For 10 crystals that contain aluminium, the density and volume per atom were calculated with PBE, using VASP. The values are collected below. The column for mean atomic mass is taken from the formula alone.

```
crystal   structure  density (g/cm³)  volume per atom (Å³)  mean atomic mass (u)
Ba3AlB        Pm-3m              3.7                  40.0                  90.0
LiAl5        P4/mmm              2.4                  16.6                  23.6
AlBO2        P4/mmm              3.2                   9.1                  17.4
Al6NiPd5     P4/mmm              7.3                  14.2                  62.7
AlAu2      fluorite             12.3                  19.0                 140.3
AlO2           Cmmm              2.3                  14.1                  19.7
AlO2          Pn-3m              2.9                  11.3                  19.7
Al3Si2I       P-4m2              3.3                  22.3                  44.0
AlClF2       P6/mmm              2.3                  18.5                  25.1
La2AlF       P4/mmm              5.0                  27.1                  81.0
```

On the whole, the mean atomic mass rises with the volume per atom: where the volume per atom is larger, the mean atomic mass tends to be higher too. AlClF2 and Al6NiPd5 go the other way. Although the volume per atom of AlClF2 is larger (18.5 Å³ versus 14.2 Å³), its mean atomic mass of 25.1 u is lower than the 62.7 u found for Al6NiPd5. Split by whether they contain oxygen, the crystals give mean volumes per atom of 11.5 Å³ (the 3 that do) and 22.5 Å³ (the rest).